This page collects calculated mean nearest-neighbour distance, energy above the bulk and minimum direct gap for 6 single layers that contain sulfur. The calculations used HSE06+D3 as implemented in VASP.

| crystal | mean nearest-neighbour distance (Å) | energy above the bulk (J/m²) | minimum direct gap (eV) |
|---|---|---|---|
| SiS | 2.144 | 0.176 | 1.1 |
| PdPt3S8 | 2.369 | 0.298 | 2.2 |
| ZrHf4S10 | 2.536 | 0.241 | 2.1 |
| Hf2TiSe4S2 | 2.547 | 0.255 | 1.0 |
| Mo2SeS3 | 2.401 | 0.350 | 2.2 |
| SbS2 | 2.280 | 0.370 | 2.4 |

The energy above the bulk is highest for SbS2 and lowest for SiS, with values of 0.370 J/m² and 0.176 J/m². There is a general tendency for the minimum direct gap to be larger in crystals where the energy above the bulk is higher. An exception appears with Hf2TiSe4S2, whose energy above the bulk of 0.255 J/m² exceeds that of SiS (0.176 J/m²). Its minimum direct gap, 1.0 eV, is nevertheless smaller than that of SiS, 1.1 eV.